Data on minimum optical phonon frequency, elastic constant C11 and density for crystals of two elements

The table lists the minimum optical phonon frequency, elastic constant C11 and density of 11 crystals of two elements, calculated with PBE in VASP.

```
crystal             min. optical phonon at Γ (cm⁻¹)  C11 (GPa)  density (g/cm³)
ErH2 (fluorite)                              858.53     106.26             7.86
WP (WC type)                                 388.89     369.42            12.17
MoSi2 (P6_222)                               191.55     404.95             6.22
ZrIr3 (Cu3Au type)                           134.18     406.84            17.62
Ni4N (Pm-3m)                                 125.77     353.66             7.96
AlP (wurtzite)                               104.03     148.65             2.31
Si3Sn (R3m)                                   76.72     132.53             3.51
Si3Sn (P3m1)                                  68.56     129.32             3.52
GeSe2 (I-42d)                                 46.13      28.29             4.31
GeO2 (R32)                                   -72.22      47.22             2.98
GeO2 (Fd-3m)                                -156.40     128.77             2.72
```

The highest minimum optical phonon frequency belongs to ErH2 (858.53 cm⁻¹), the lowest to GeO2 (Fd-3m) (-156.40 cm⁻¹). In most cases, the density is higher where the minimum optical phonon frequency is higher. ErH2 departs from this trend: its minimum optical phonon frequency of 858.53 cm⁻¹ exceeds the 134.18 cm⁻¹ of ZrIr3, yet its density of 7.86 g/cm³ is lower than the 17.62 g/cm³ of ZrIr3. Likewise, AlP combines a higher minimum optical phonon frequency than GeSe2 (104.03 cm⁻¹ vs. 46.13 cm⁻¹) with a lower density (2.31 g/cm³ vs. 4.31 g/cm³). The mean minimum optical phonon frequency is -60.83 cm⁻¹ among the 3 crystals that contain germanium and 243.53 cm⁻¹ among the others. Any negative phonon frequency in the table corresponds to an imaginary mode and marks the structure as unstable in this form.